### Bulk modulus and elastic constant C44: calculated values for crystals of space group I-4m2

Below are the bulk modulus and elastic constant C44 of 8 crystals of space group I-4m2. Each value was computed with PBEsol in Quantum ESPRESSO.

\begin{tabular}{lrr}
\hline
crystal & bulk modulus (GPa) & C44 (GPa) \\
\hline
RbInH4 & 10 & 0.7 \\
CdHg4Te5 & 42 & 20.0 \\
Cd2HgSeS2 & 58 & 23.4 \\
Al2GaAsP2 & 81 & 57.9 \\
InB2P3 & 120 & 80.8 \\
AlB2P3 & 132 & 100.0 \\
GaB2P3 & 132 & 113.2 \\
HfPtRuSi2 & 215 & 72.9 \\
\hline
\end{tabular}

Of the crystals listed, HfPtRuSi2 has the highest bulk modulus, 215 GPa, and RbInH4 has the lowest, 10 GPa. Crystals with a higher elastic constant C44 tend to have a higher bulk modulus. The tendency does not hold for AlB2P3 and HfPtRuSi2. The elastic constant C44 of AlB2P3, 100.0 GPa, is higher than that of HfPtRuSi2, 72.9 GPa, but its bulk modulus, 132 GPa, is lower than the 215 GPa of HfPtRuSi2.